# Data on electron affinity and band gap for films that contain zirconium

This table contains calculated electron affinity and band gap for 7 films that contain zirconium. Method: HSE06. Program: the unnamed code. Structures: relaxed with PBEsol prior to the calculations reported here.

| crystal | crystal structure | film | electron affinity (eV) | band gap (eV) |
|---|---|---|---|---|
| Sr2ZrHfO6(100) | I4/m | 8.6 Å | 1.77 | 5.07 |
| ZrTiO4(001) | P2/c | 10.2 Å | 3.17 | 3.89 |
| ZrGe2O6(10-11) | – | 12 Å, O at the surface | 3.30 | 4.96 |
| Zr2Ge4SeO11(10-11) | – | 12 Å, Se at the surface | 3.31 | 3.51 |
| Zr2Ge4SO11(10-11) | – | 12 Å, S at the surface | 3.38 | 3.84 |
| Zr2AuIrSn2(11-20) | R3m | 9.0 Å | 4.09 | 0.16 |
| ZrInAgTe3(010) | P2_1/m | 8.2 Å | 4.14 | 1.11 |

Of all entries, ZrInAgTe3(010) has the largest electron affinity, 4.14 eV, and Sr2ZrHfO6(100) the smallest electron affinity, 1.77 eV. Where the electron affinity is larger, the band gap is mostly smaller. The tendency does not hold in every case. Compare ZrGe2O6(10-11) and ZrTiO4(001): the former has the larger electron affinity (3.30 eV against 3.17 eV), but its band gap is larger (4.96 eV against 3.89 eV).